**Calculated mean nearest-neighbour distance and density across crystals of two elements**

This table gathers 20 crystals of two elements and gives the mean nearest-neighbour distance and density of each, as PET-MAD-S 1.6 predicts them in UPET.

```
crystal             mean nearest-neighbour distance (Å)  density (g/cm³)
In2Hg (I4/mmm)                                   3.2306             9.33
Mg3In (Cu3Au type)                               3.1534             3.51
NaCl (CsCl type)                                 2.9919             2.35
Ag2I3 (R-3c)                                     2.9673             6.13
CdPt (P4/mmm)                                    2.8411            14.96
AuPd3 (I4/mmm)                                   2.8057            13.70
TaW (CsCl type)                                  2.7975            17.97
In2Te3 (P6_1)                                    2.7959             5.56
GeSn5 (Cm)                                       2.7450             5.52
TaW5 (P2/m)                                      2.7414            18.75
SiSn3 (P3m1)                                     2.6835             5.09
VCr (CsCl type)                                  2.5162             6.97
BAs (NiAs type)                                  2.2981             5.87
MnP (Pnma)                                       2.2370             6.41
Y2O3 (Pbcn)                                      2.2338             5.31
YC2 (P6/mmm)                                     2.0929             5.83
Ru2B3 (P6_3/mmc)                                 2.0507             8.30
NbH (I4/mmm)                                     2.0094             7.72
SiC3 (R3m)                                       1.6416             3.31
CO2 (P4_12_12)                                   1.3697             3.27
```

Knowing the mean nearest-neighbour distance of a crystal here tells us little about its density. GeSn5 and TaW5 have nearly the same mean nearest-neighbour distance, 2.7450 Å and 2.7414 Å, but clearly different densities, 5.52 g/cm³ and 18.75 g/cm³. The mean density reaches 4.14 g/cm³ in the 3 crystals that contain carbon and 8.44 g/cm³ in the remaining crystals. The density ranges from 2.35 g/cm³ for NaCl up to 18.75 g/cm³ for TaW5.